### Transverse speed of sound, density and volume per atom of crystals that contain manganese

Using GPAW at the r2SCAN level, the transverse speed of sound, density and volume per atom were computed for 9 crystals that contain manganese, and the table below reports them.

| crystal | structure | transverse speed of sound (km/s) | density (g/cm³) | volume per atom (Å³) |
|---|---|---|---|---|
| Li6MnCl8 | Fm-3m | 3.0 | 2.3 | 18.2 |
| MnAl2 | P4/mmm | 4.4 | 3.7 | 16.3 |
| KMnAs | P4/nmm | 2.3 | 3.8 | 24.7 |
| MnBeSe2 | P-4m2 | 2.5 | 4.4 | 21.1 |
| MnB2 | P6/mmm | 4.6 | 5.3 | 7.9 |
| MnGa2 | P4/mmm | 3.0 | 6.6 | 16.3 |
| MnCo2Si | Heusler | 4.1 | 7.6 | 11.0 |
| MnGaCo2 | Heusler | 3.4 | 8.7 | 11.5 |
| MnAg3 | Cu3Au type | 1.8 | 9.2 | 17.2 |

- Looking at the transverse speed of sound column, MnB2 stands at the top with 4.6 km/s, whereas MnAg3, at 1.8 km/s, has the lowest transverse speed of sound of the table.
- In general, a higher transverse speed of sound goes along with a smaller volume per atom in these crystals, with some exceptions.
- The tendency does not hold for MnBeSe2 and MnAg3. Here the crystal with the higher transverse speed of sound is MnBeSe2 (2.5 km/s against 1.8 km/s), but the volume per atom of MnBeSe2 (21.1 Å³) is larger than that of MnAg3 (17.2 Å³).